# Density of states near the Fermi level and formation energy calculated for crystals that contain vanadium

Listed below are the density of states near the Fermi level and formation energy of 8 crystals that contain vanadium. The values were calculated with Quantum ESPRESSO 7.5 at the PBEsol level. The mean atomic mass is not a calculated result but follows directly from the chemical formula.

```
crystal,DOS within 0.2 eV of the Fermi level (states/eV per atom),formation energy (eV/atom),mean atomic mass (u)
Ca2ScVO6 (P4/mmm),0.1,-2.90,27.2
ScVSi2 (Pmc2_1),0.3,-0.61,38.0
V2PC (P6_3/mmc),0.4,-0.81,36.2
Nb4VC2N3 (P-6m2),0.5,-0.90,48.9
VNiSiGe (Pmn2_1),0.5,-0.23,52.6
VGe2Sn (Pmm2),0.6,0.48,78.7
ZrV2N3 (Immm),0.7,-1.37,39.2
V2FeRu (P4/mmm),1.2,-0.20,64.7
```

- In most cases, the mean atomic mass is higher where the density of states near the Fermi level is higher.
- An exception is provided by ZrV2N3 and VNiSiGe: ZrV2N3 has the higher density of states near the Fermi level (0.7 states/eV per atom against 0.5 states/eV per atom), yet its mean atomic mass is lower (39.2 u against 52.6 u).
- The highest density of states near the Fermi level is found for V2FeRu (1.2 states/eV per atom), the lowest for Ca2ScVO6 (0.1 states/eV per atom).

The synthesisability of these crystals is not addressed by calculations of this type, and a number of them are purely hypothetical.